Each of the 9 point defects in crystals that contain silicon below appears with its maximum gap near the Fermi level, distance to the site's neighbours and change in volume per atom, computed with PBEsol in Quantum ESPRESSO.

```
crystal     crystal structure                      defect  max. gap near the Fermi level (eV)  mean distance to neighbours (Å)  change in volume (%)
SiGeO4                     Cm                       25% B                                 4.3                           1.4634                −6.282
Si3Ge                    Cmcm                     4.17% P                                 0.4                           2.3689                −0.552
Rb2SiF6                 Fm-3m   H-doped, cell of 36 atoms                                 6.0                           1.5394                −0.225
MgSiO3                   C2/m                      25% Al                                 4.5                           1.7853                 0.675
SiGe5N8                    Pm                      20% Al                                 2.6                           1.8575                 0.728
BaAl2Si2O8                P-3  Sn-doped, cell of 39 atoms                                 4.0                           1.9301                 2.844
Sc2Si2O7                 C2/m                      25% Pb                                 2.7                           2.3148                 4.175
LaTaSi2O8               I-4m2                    16.7% Sb                                 0.6                           1.9552                 4.266
SiGeN2O                    Cm  Cl-doped, cell of 30 atoms                                 3.3                           2.2476                 4.790
```

There is a tendency for the maximum gap near the Fermi level to be smaller where the distance to the site's neighbours is larger. Compared with LaTaSi2O8 with 16.7% Sb, Sc2Si2O7 with 25% Pb has the larger distance to the site's neighbours (2.3148 Å against 1.9552 Å), but its maximum gap near the Fermi level, 2.7 eV, is larger than the 0.6 eV of LaTaSi2O8 with 16.7% Sb. An exception of the same kind is Cl-doped SiGeN2O compared with SiGe5N8 with 20% Al. Here Cl-doped SiGeN2O has the larger distance to the site's neighbours (2.2476 Å against 1.8575 Å for SiGe5N8 with 20% Al), and its maximum gap near the Fermi level is nevertheless larger (3.3 eV against 2.6 eV). Sn-doped BaAl2Si2O8 and LaTaSi2O8 with 16.7% Sb have nearly the same distance to the site's neighbours (1.9301 Å and 1.9552 Å) but clearly different values of maximum gap near the Fermi level (4.0 eV and 0.6 eV). For maximum gap near the Fermi level, the extremes are H-doped Rb2SiF6 with 6.0 eV and Si3Ge with 4.17% P with 0.4 eV.